Density of states near the Fermi level, net spin moment per atom and mean nearest-neighbour distance in films with (0001) faces, computed values

We ran LDA calculations in VASP for 6 films with (0001) faces. The table shows the resulting density of states near the Fermi level, net spin moment per atom and mean nearest-neighbour distance.

```
crystal      crystal structure                    film  DOS within 0.2 eV of the Fermi level (states/eV per atom)  net moment per atom (μB)  mean nearest-neighbour distance (Å)
Fe3Ge(0001)           P6_3/mmc                   6.1 Å                                                        1.2                      1.33                               2.4369
NiCu(0001)                   –  8 Å, Cu at the surface                                                        1.2                      0.16                               2.4188
FeNi(0001)                   –  8 Å, Fe at the surface                                                        1.2                      1.38                               2.4116
NiPd(0001)                   –  8 Å, Pd at the surface                                                        1.4                      0.42                               2.4105
Ni(0001)                     –  8 Å, Ni at the surface                                                        2.0                      0.60                               2.4086
Mn3Ga(0001)           P6_3/mmc                   8.1 Å                                                        1.3                      0.21                               2.3539
```

Mn3Ga(0001) has the smallest mean nearest-neighbour distance of all entries. Fe3Ge(0001) has the largest mean nearest-neighbour distance. As a rule, a higher density of states near the Fermi level comes with a smaller mean nearest-neighbour distance. There may be exceptions. Not all crystals follow it. NiPd(0001) has a higher density of states near the Fermi level than Mn3Ga(0001), 1.4 states/eV per atom versus 1.3 states/eV per atom. Its mean nearest-neighbour distance, however, is larger: 2.4105 Å versus 2.3539 Å.